Table of Fermi velocity, product of resistivity and mean free path, Drude plasma energy and volume per atom: crystals of space group R-3m

We calculated Fermi velocity, product of resistivity and mean free path, Drude plasma energy and volume per atom for 9 crystals of space group R-3m with PBEsol, running VASP. The values follow.

\begin{tabular}{lrrrr}
\hline
crystal & mean Fermi velocity (×10⁵ m/s) & resistivity × mean free path (×10⁻¹⁶ Ω m²) & Drude plasma energy (eV) & volume per atom (Å³) \\
\hline
Pd & 2.4 & 4.637 & 6.06 & 14.6 \\
V2AlC & 2.5 & 10.897 & 3.80 & 11.9 \\
Y & 2.7 & 13.693 & 3.42 & 30.8 \\
TiNbGe2 & 3.5 & 13.548 & 3.72 & 17.2 \\
Pt & 3.5 & 4.284 & 7.36 & 15.1 \\
Zr2AlN & 4.6 & 17.248 & 3.94 & 16.1 \\
HfTiC2 & 5.7 & 24.345 & 3.62 & 11.1 \\
ZrHfC2 & 5.8 & 30.734 & 3.30 & 12.5 \\
Li & 7.7 & 9.570 & 6.52 & 20.1 \\
\hline
\end{tabular}

Of all entries, ZrHfC2 has the largest product of resistivity and mean free path (30.734 ×10⁻¹⁶ Ω m²) and Pt the smallest (4.284 ×10⁻¹⁶ Ω m²). As a rule, though not in every case, the crystals with a higher Drude plasma energy have a smaller product of resistivity and mean free path.

An exception is Zr2AlN. Its Drude plasma energy, 3.94 eV, is higher than that of TiNbGe2, 3.72 eV, but its product of resistivity and mean free path, 17.248 ×10⁻¹⁶ Ω m², is larger than the 13.548 ×10⁻¹⁶ Ω m² of TiNbGe2. For the 3 crystals that contain carbon, the product of resistivity and mean free path averages 21.992 ×10⁻¹⁶ Ω m². The remaining crystals average 10.497 ×10⁻¹⁶ Ω m².